## Point defects in crystals that contain indium: maximum shift of a host atom, defect formation energy and outward shift of the neighbours

The maximum shift of a host atom, defect formation energy and outward shift of the neighbours given here for 8 point defects in crystals that contain indium were obtained by calculation, using PBE as implemented in Quantum ESPRESSO.

```
crystal      crystal structure                                               defect  max. shift of a host atom (Å)  defect formation energy (eV)  mean outward shift of neighbours (Å)
Sc4InN5                   R-3m            N vacancy (site 1 of 3), cell of 29 atoms                          0.106                           3.4                                 0.102
GaInP2                   P-4m2                          P vacancy, cell of 31 atoms                          0.476                           2.7                                -0.155
Al3In2Sb4As                R3m    Sb-on-Al antisite (site 2 of 3), cell of 30 atoms                          0.275                           1.6                                 0.258
GaInN2                    P3m1  N vacancy (next to 1 Ga and 3 In), cell of 35 atoms                          0.179                           1.3                                -0.071
LiIn                 CsCl type                  Li-on-In antisite, cell of 32 atoms                          0.052                           0.7                                 0.002
GaInCu2O4                 Pmma    Ga-on-Cu antisite (site 2 of 2), cell of 32 atoms                          0.095                           0.0                                 0.052
AlGa3In2N6                  Cm    Al-on-Ga antisite (site 2 of 3), cell of 36 atoms                          0.056                          -1.8                                -0.053
Sc3In2N5                  C2/m                  Sc-on-In antisite, cell of 30 atoms                          0.088                          -4.5                                -0.053
```

- The maximum shift of a host atom ranges from 0.052 Å for the Li-on-In antisite in LiIn to 0.476 Å for the P vacancy in GaInP2.
- In most cases, a crystal whose defect formation energy is higher also has a maximum shift of a host atom that is larger, although there are exceptions.
- Compare the N vacancy in Sc4InN5 with the Sb-on-Al antisite in Al3In2Sb4As. Although the N vacancy in Sc4InN5 has the higher defect formation energy (3.4 eV, against 1.6 eV for the Sb-on-Al antisite in Al3In2Sb4As), its maximum shift of a host atom of 0.106 Å is smaller than the 0.275 Å of the Sb-on-Al antisite in Al3In2Sb4As.

Defect energies are given for neutral defects, with atoms exchanged with the pure elements.